For 6 crystals that contain tantalum, we calculated the maximum zone-centre phonon frequency without LO shift, minimum optical phonon frequency and c-axis product of resistivity and mean free path with r2SCAN as implemented in the unnamed code. The mean atomic mass in the table is not a result of the calculations. It follows directly from the chemical formula.

```
crystal,"max. phonon at Γ, no LO shift (cm⁻¹)",min. optical phonon at Γ (cm⁻¹),mean atomic mass (u),c-axis product of resistivity and mean free path (×10⁻¹⁶ Ω m²)
TiTaC (P3m1),628,162.15,80.28,7.781
TaVGe (P3m1),296,123.03,101.51,18.487
TaRhRu2 (P4/mmm),216,126.43,121.50,6.086
TaCo2Ir (P4/mmm),246,128.90,122.76,10.334
TaVW2 (P4/mmm),268,139.16,149.89,5.956
Ta3Nb (P4/mmm),195,97.80,158.94,4.188
```

TaVGe shows the largest c-axis product of resistivity and mean free path, 18.487 ×10⁻¹⁶ Ω m². At the other end, Ta3Nb has the smallest c-axis product of resistivity and mean free path, 4.188 ×10⁻¹⁶ Ω m². In most cases, the crystals with the higher mean atomic mass have the smaller c-axis product of resistivity and mean free path. A departure from this pattern appears for TaVGe and TiTaC. The mean atomic mass is higher for TaVGe (101.51 u) than for TiTaC (80.28 u), yet the c-axis product of resistivity and mean free path is larger for TaVGe (18.487 ×10⁻¹⁶ Ω m²) than for TiTaC (7.781 ×10⁻¹⁶ Ω m²).